# Table of band gaps: crystals that contain yttrium

For this sheet I ran optB88-vdW calculations in VASP on 14 crystals that contain yttrium. The table gives the resulting band gaps. I did not relax the structures again, as this had been done beforehand with r2SCAN. I did not calculate the mean atomic mass. It is fixed by the chemical formula alone.

| crystal | structure | mean atomic mass (u) | band gap (eV) |
|---|---|---|---|
| LuYTl6 | P4/mmm | 186.27 | 0.000 |
| YRe2SiC | Cmcm | 100.28 | 0.000 |
| Y2Re4SiGeC2 | Amm2 | 104.74 | 0.000 |
| La2YTi3O9 | P4/mmm | 43.62 | 0.000 |
| Y4Zn2CuIr | R-3m | 92.77 | 0.000 |
| Ba2YTaO6 | P4/mmm | 64.05 | 0.663 |
| Y2AlN3 | Immm | 41.14 | 0.728 |
| Y3In2N5 | Immm | 56.64 | 0.866 |
| YScIn2N4 | I-4m2 | 52.44 | 1.143 |
| Y2HfTiO7 | Cm | 46.92 | 2.768 |
| La2YAl3O9 | P4/mmm | 39.44 | 3.345 |
| YScO3 | Cm | 36.37 | 3.860 |
| YTaO4 | P2/c | 55.64 | 4.089 |
| Y2Si2O7 | C2/m | 31.45 | 4.853 |

For Y3In2N5 the mean atomic mass is 56.64 u, for YTaO4 it is 55.64 u, nearly the same value. The band gap, in contrast, is 0.866 eV for Y3In2N5 and 4.089 eV for YTaO4. The mean atomic mass and the band gap tend to move in opposite directions: where the mean atomic mass is higher, the band gap is mostly smaller.

I note an exception in Y3In2N5 and La2YTi3O9: Y3In2N5 has the higher mean atomic mass (56.64 u, against 43.62 u for La2YTi3O9), while its band gap of 0.866 eV is larger than the 0.000 eV of La2YTi3O9. Averaged over the 7 crystals that contain oxygen, the band gap is 2.797 eV. The remaining crystals average 0.391 eV.